Point defects in crystals that contain selenium and their calculated maximum shift of a host atom, gap between filled and empty levels and outward shift of the neighbours

Calculations with PBEsol in VASP 6.6.1 provide the maximum shift of a host atom, gap between filled and empty levels and outward shift of the neighbours of the 7 point defects in crystals that contain selenium compiled below.

```
crystal     crystal structure                                                       defect  max. shift of a host atom (Å)  gap between filled and empty levels (eV)  mean outward shift of neighbours (Å)
Cd3Se2S                  P3m1                   Se vacancy (site 4 of 4), cell of 35 atoms                            0.6                                     0.851                                 -0.51
ZnCd3Se4                P-43m                          Zn-on-Cd antisite, cell of 32 atoms                            0.2                                     0.605                                 -0.16
Sb4Te3Se3                 P-1                   Se vacancy (3-fold site), cell of 29 atoms                            0.6                                     0.172                                 -0.15
Pb4SeS3                 Pm-3m                                 Se vacancy, cell of 31 atoms                            0.1                                     0.000                                 -0.11
ZnSe2                    Pa-3                                 Zn vacancy, cell of 23 atoms                            0.1                                     0.000                                 -0.03
La2SeO2                 P-3m1                                 Se vacancy, cell of 29 atoms                            0.0                                     0.036                                 -0.01
MgPb2Te2Se               P3m1  Se-on-Pb antisite (next to 3 Se and 3 Te), cell of 24 atoms                            0.3                                     0.331                                  0.12
```

A larger maximum shift of a host atom generally goes with a larger gap between filled and empty levels in this set. The Se vacancy in Sb4Te3Se3 and the Zn-on-Cd antisite in ZnCd3Se4 depart from this tendency. The Se vacancy in Sb4Te3Se3 has the larger maximum shift of a host atom (0.6 Å against 0.2 Å), yet its gap between filled and empty levels (0.172 eV) is smaller than that of the Zn-on-Cd antisite in ZnCd3Se4 (0.605 eV).